## Distance to the site's neighbours and change in volume per atom for a set of point defects in crystals that contain tellurium

We calculated the distance to the site's neighbours and change in volume per atom for 9 point defects in crystals that contain tellurium and collected the results in the table below. The method was MACE-MPA-0+D3(BJ), and the program was MACE.

```
crystal     crystal structure                      defect  mean distance to neighbours (Å)  change in volume (%)
Li2ZrTeO6                  R3                      25% Pb                           2.4112                 10.27
In4TeSe2S                P3m1                    12.5% As                           2.6130                  0.57
W3MoTe2Se6               P3m1  Cl-doped, cell of 48 atoms                           2.4861                  0.35
Ga4Te3S                    Cm  Si-doped, cell of 32 atoms                           2.5394                 −0.26
Bi3Te2Se                 P3m1                     12.5% S                           2.8121                 −0.33
InTe                 P6_3/mmc  Zn-doped, cell of 32 atoms                           2.6681                 −0.51
MoTeSe                  P-6m2   P-doped, cell of 24 atoms                           2.4194                 −0.89
HgTe              zinc blende  Se-doped, cell of 32 atoms                           2.9537                 −1.18
Sb4Te3Se3                  P1   P-doped, cell of 30 atoms                           2.9000                 −1.96
```

Next we compared the change in volume per atom with the distance to the site's neighbours. Crystals with a larger change in volume per atom mostly had a smaller distance to the site's neighbours, though not in every case. The trend breaks for In4TeSe2S with 12.5% As and P-doped MoTeSe. Although the change in volume per atom of In4TeSe2S with 12.5% As is larger (0.57 %, compared with −0.89 % for P-doped MoTeSe), the distance to the site's neighbours of In4TeSe2S with 12.5% As is larger (2.6130 Å, compared with 2.4194 Å). The largest distance to the site's neighbours in the table belonged to Se-doped HgTe, with 2.9537 Å, and the smallest to Li2ZrTeO6 with 25% Pb, with 2.4112 Å.